The formation energy and net spin moment per atom outside the frozen 4f shells of crystals of space group P4/mbm that contain iron

The calculations cover 9 crystals of space group P4/mbm that contain iron. They were run with PBE in VASP 6.6.1. The table collects the resulting formation energy and net spin moment per atom outside the frozen 4f shells. Mean atomic mass needs no calculation of the crystal. The formula fixes it. Not every crystal in this list is known to be makeable. Calculations of this kind do not settle that. A few exist only on paper.

\begin{tabular}{lrrr}
\hline
crystal & formation energy (eV/atom) & mean atomic mass (u) & net moment per atom, without frozen 4f (μB) \\
\hline
Tb2CdFe2 & -0.07 & 108.4 & 0.68 \\
Dy2V10Fe3 & 0.38 & 66.8 & 0.09 \\
PrFe4Ni5Sn2 & -0.11 & 74.6 & 0.93 \\
Dy2ScFe2 & 0.01 & 96.3 & 0.43 \\
Er2Fe2Sn & -0.24 & 113.0 & 0.69 \\
Pr3Fe4RhB2 & -0.01 & 77.1 & 0.71 \\
Tm2FeOs2Si10 & -0.20 & 70.3 & 0.00 \\
Tm4Zr5Fe2As4 & -0.69 & 102.9 & 0.03 \\
Tm2MgFe2 & -0.03 & 94.8 & 0.66 \\
\hline
\end{tabular}

PrFe4Ni5Sn2 has the largest net spin moment per atom outside the frozen 4f shells here, 0.93 μB. Tm2FeOs2Si10 has the smallest, 0.00 μB. There is no clear tendency linking the net spin moment per atom outside the frozen 4f shells to the mean atomic mass here. Among the crystals that contain thulium, 3 in all, the mean net spin moment per atom outside the frozen 4f shells is 0.23 μB. Among the remaining ones it is 0.59 μB.